**Defect formation energy and maximum gap near the Fermi level of sulfur vacancies in crystals that contain sulfur**

Listed below are 14 sulfur vacancies in crystals that contain sulfur together with their defect formation energy and maximum gap near the Fermi level. These values were obtained from calculations with PBE+D3(BJ) performed in GPAW 26.7.0.

```
crystal,crystal structure,defect,defect formation energy (eV),max. gap near the Fermi level (eV)
W5Se4S6,Cm,"S vacancy (site 5 of 6), cell of 29 atoms",3.5,0.56
W4Se3S5,P3m1,"S vacancy (site 1 of 5), cell of 35 atoms",3.6,0.48
Sb4S4I3Br,Pm,"S vacancy (site 3 of 4), cell of 23 atoms",1.7,1.43
Sn2SeS3,Cm,"S vacancy (site 1 of 3), +0.75% biaxial strain in the (100) plane, cell of 35 atoms",2.0,0.23
PtSnS4,P2/m,"S vacancy (next to 2 Pt and 1 Sn), cell of 23 atoms",2.1,0.27
ZrHfS4,P-3m1,"S vacancy (site 4 of 4), cell of 35 atoms",4.1,0.65
W3Se2S4,P3m1,"S vacancy (site 1 of 4), cell of 35 atoms",3.6,0.29
SnS2,P6_3mc,"S vacancy (site 2 of 2), cell of 23 atoms",1.9,0.54
W3MoS8,Imm2,"S vacancy (site 1 of 4), cell of 23 atoms",3.5,0.43
MoS2,R3m,"S vacancy (site 1 of 2), +1.5% biaxial strain in the (0001) plane, cell of 35 atoms",1.8,0.26
W4TeS7,P3m1,"S vacancy (site 7 of 7), cell of 35 atoms",3.6,0.45
HfSn3S8,Cm,"S vacancy (site 2 of 8), cell of 23 atoms",1.9,0.76
ZrSn4S10,P-3m1,"S vacancy (site 3 of 5), cell of 44 atoms",1.8,0.67
ZrSnSe2S2,P3m1,"S vacancy (next to 3 Sn), cell of 23 atoms",1.8,0.30
```

Ordering the crystals by maximum gap near the Fermi level did not bring their defect formation energy into any evident pattern. Among these crystals, the S vacancy in Sn2SeS3 had the smallest maximum gap near the Fermi level (0.23 eV) and the S vacancy in Sb4S4I3Br the largest (1.43 eV).

The defects were treated as neutral, and their energies referred to atoms exchanged with the pure elements.